I ran PBEsol calculations in VASP 6.6.1 for 15 films with (11-20) faces that contain cobalt and collected their work function, net spin moment per atom and surface energy in the table below.

| crystal | crystal structure | film | work function (eV) | net moment per atom (μB) | surface energy (J/m²) |
|---|---|---|---|---|---|
| Ti2Al3Co3(11-20) | R3m | 6.9 Å | 3.904 | 0.5 | 1.520 |
| FeCo(11-20) | R-3m | 7.5 Å | 4.207 | 2.1 | 2.745 |
| ZnCo(11-20) | WC type | 6.4 Å | 4.239 | 0.7 | 1.772 |
| CoAg2Sn2(11-20) | P-6m2 | 4.4 Å | 4.402 | 0.2 | 1.011 |
| FeCo2(11-20) | P-6m2 | 6.1 Å | 4.429 | 2.0 | 2.655 |
| FeCoNi(11-20) | P3m1 | 3.7 Å | 4.457 | 1.7 | 2.674 |
| Al2CoCu3(11-20) | R-3m | 3.9 Å | 4.457 | 0.2 | 1.223 |
| CoCu2Ag(11-20) | P3m1 | 6.5 Å | 4.466 | 0.4 | 1.497 |
| CoCuAg(11-20) | P3m1 | 4.0 Å | 4.478 | 0.6 | 1.587 |
| CoCu3(11-20) | R-3m | 5.0 Å | 4.503 | 0.4 | 2.099 |
| CoRh(11-20) | WC type | 7.8 Å | 4.514 | 1.3 | 2.745 |
| Co3Ni2Ru(11-20) | P3m1 | 7.6 Å | 4.547 | 1.1 | 2.865 |
| CoNi(11-20) | WC type | 6.1 Å | 4.562 | 1.2 | 2.889 |
| CoNiRu(11-20) | P3m1 | 5.1 Å | 4.571 | 0.7 | 2.823 |
| AlCo2(11-20) | P-3m1 | 4.0 Å | 4.628 | 0.8 | 2.305 |

Crystals with a larger net spin moment per atom tend to have a higher surface energy as well, though not in every case. Not every crystal fits. Compared with Co3Ni2Ru(11-20), FeCo2(11-20) has a larger net spin moment per atom (2.0 μB versus 1.1 μB) but a lower surface energy (2.655 J/m² versus 2.865 J/m²). The 3 crystals that contain iron have a mean net spin moment per atom of 1.9 μB. For the others the mean is 0.7 μB.